**Crystals of three elements compared by maximum atomic spin moments**

The table lists the maximum atomic spin moments of 7 crystals of three elements, calculated with HSE06+D3(BJ) in VASP 6.6.1. A relaxation with r2SCAN+D3(BJ) precedes these calculations and supplies the structures. The mean atomic mass in the table follows from the formula rather than from the calculations.

\begin{tabular}{lrrr}
\hline
crystal & structure & max. spin moment of an atom (μB) & mean atomic mass (u) \\
\hline
VPtTe4 & P2/m & 1.96 & 126 \\
VSn3Se8 & P-3m1 & 1.85 & 87 \\
VSnSe4 & P2/m & 1.39 & 81 \\
NbVSe4 & R3m & 1.42 & 77 \\
CuSnO3 & Pmma & 0.78 & 46 \\
CuGeO3 & Pmma & 0.75 & 37 \\
CuSiO3 & Pmma & 0.75 & 28 \\
\hline
\end{tabular}

Crystals that contain copper, 3 in this table, reach a mean maximum atomic spin moment of 0.76 μB, while the others average 1.66 μB. When we move to crystals whose maximum atomic spin moment is larger, the mean atomic mass mostly becomes higher too. The tendency does not hold for NbVSe4 and VSnSe4. Although NbVSe4 has a larger maximum atomic spin moment (1.42 μB against 1.39 μB), its mean atomic mass is lower than that of VSnSe4 (77 u against 81 u).